**Lattice parameter a and band gap for a set of crystals of space group P2**

Below are the calculated lattice parameter a and band gap of 7 crystals of space group P2. All values were obtained with PBE+D3(BJ) in GPAW.

| crystal | a (Å) | band gap (eV) |
|---|---|---|
| YTaBr4Cl4 | 6.366 | 1.33 |
| ZrHfCl8 | 6.192 | 3.57 |
| TaSbCl8 | 6.227 | 1.98 |
| TaAsCl8 | 6.192 | 2.24 |
| ZrTiCl8 | 6.053 | 2.43 |
| YTaBr8 | 6.564 | 1.40 |
| TaBiCl8 | 6.229 | 2.25 |

Crystals with a larger lattice parameter a tend to have a smaller band gap. ZrHfCl8 and ZrTiCl8 run against this tendency: ZrHfCl8 has the larger lattice parameter a (6.192 Å against 6.053 Å), yet its band gap is larger (3.57 eV against 2.43 eV). In the series TaAsCl8 6.192 Å, TaSbCl8 6.227 Å, TaBiCl8 6.229 Å, one element is replaced by the next one down its group, and the lattice parameter a rises at each step. YTaBr8 shows the largest lattice parameter a, 6.564 Å, while ZrTiCl8 shows the smallest lattice parameter a, 6.053 Å.